Table entries give the volume per atom, lattice parameter b and band gap for 7 crystals of space group P-1 that contain silicon. These values come from PBEsol calculations carried out in the unnamed code.

```
crystal     volume per atom (Å³)  b (Å)  band gap (eV)
Al2SiO5                      9.2  7.141            5.5
ZrSiGeSnO8                  10.4  5.387            2.4
Zr2SiSnO8                   11.2  5.518            2.7
ZrHfSi4                     16.1  5.169            0.0
Zr3HfSi8                    16.2  7.338            0.0
Si4GeC                      16.7  6.236            0.3
MgSi                        18.6  6.254            0.0
```

The lattice parameter b does not follow the volume per atom in any evident way. The volume per atom hardly separates ZrHfSi4 (16.1 Å³) from Zr3HfSi8 (16.2 Å³). The lattice parameter b does, with 5.169 Å against 7.338 Å.